### A computational survey of band gap and density in crystals of space group R-3m

This table collects PW91 results for the band gap and density of 14 crystals of space group R-3m. I performed the calculations with GPAW 26.7.0.

```
crystal,band gap (eV),density (g/cm³)
ZrVC2,0.000,6.310
MgPtO2,0.000,8.958
TiZn,0.000,5.904
CoPtO2,0.000,11.254
Cd,0.000,8.179
PtIr,0.000,21.327
ZnPbS2,0.163,6.554
TlBiS2,0.409,7.174
GaP,0.793,3.917
KBiS2,1.404,4.669
NaBiS2,1.410,5.036
LiCuCl2,1.783,3.436
MgZnO2,2.503,5.142
LiGaO2,3.650,4.854
```

In terms of density, PtIr (21.327 g/cm³) and LiCuCl2 (3.436 g/cm³) mark the two ends of the set. In general, the band gap is smaller where the density is higher, although the trend is not strict. An exception: MgZnO2 has a higher density than GaP (5.142 g/cm³ against 3.917 g/cm³), yet its band gap of 2.503 eV is larger than the 0.793 eV of GaP. Among the crystals, 3 contain platinum. Their mean density is 13.846 g/cm³, compared with 5.561 g/cm³ for the others.

Measured volumes are usually slightly smaller than those from PW91, so measured densities are usually slightly higher.